Using MACE-MPA-0 in MACE, minimum optical phonon frequency, longitudinal speed of sound and mean nearest-neighbour distance were calculated for 8 crystals that contain selenium, and the table gives the results.

| crystal | min. optical phonon at Γ (cm⁻¹) | longitudinal speed of sound (km/s) | mean nearest-neighbour distance (Å) |
|---|---|---|---|
| ZnPb2Se2S (Cm) | 33.4 | 1.8 | 2.570 |
| Mg6Te2SeS3 (Pmm2) | 39.9 | 4.9 | 2.572 |
| HfCu2Se3 (C2/m) | 42.5 | 3.1 | 2.460 |
| ZnCdSeO (I2_12_12_1) | 56.7 | 4.1 | 2.201 |
| AlInSe3 (R-3c) | -75.0 | 3.6 | 2.581 |
| Pb5Se3S2 (C2/m) | 18.0 | 3.1 | 3.038 |
| Mg4Ta2Se9 (P-3c1) | 27.2 | 3.6 | 2.600 |
| LiInSe2 (P3m1) | 42.8 | 3.2 | 2.557 |

At the top of the range, ZnCdSeO reaches a minimum optical phonon frequency of 56.7 cm⁻¹. At the bottom stands AlInSe3 with -75.0 cm⁻¹. As a rule, a higher minimum optical phonon frequency goes with a smaller mean nearest-neighbour distance in this table. Compare Mg6Te2SeS3 with ZnPb2Se2S: Mg6Te2SeS3 has the higher minimum optical phonon frequency, 39.9 cm⁻¹ against 33.4 cm⁻¹, and still its mean nearest-neighbour distance (2.572 Å) is larger than that of ZnPb2Se2S (2.570 Å). Where the table gives a phonon frequency below zero, that frequency is in fact imaginary, so the structure cannot be stable in this form.